The table below lists the mean nearest-neighbour distance, minimum direct gap and lattice parameter c of 8 crystals with the wurtzite structure. All values were calculated with revTPSS in VASP.

```
crystal	mean nearest-neighbour distance (Å)	minimum direct gap (eV)	c (Å)
MgSe	2.5826	2.895	6.817
BAs	2.0665	2.149	5.574
AlAs	2.4599	1.969	6.592
CdS	2.5558	1.295	6.780
CdTe	2.8374	0.941	7.578
SnC	2.1880	0.740	5.847
GaAs	2.4520	0.664	6.581
GaSb	2.6485	0.151	7.109
```

Every crystal keeps its place whether the table is sorted by the lattice parameter c or by the mean nearest-neighbour distance. Consider BAs 2.0665 Å, AlAs 2.4599 Å, GaAs 2.4520 Å. One element moves down its group while the rest stay the same, yet the mean nearest-neighbour distance goes up at some steps and down at others. Among these crystals the mean nearest-neighbour distance is largest for CdTe and smallest for BAs, with values of 2.8374 Å and 2.0665 Å.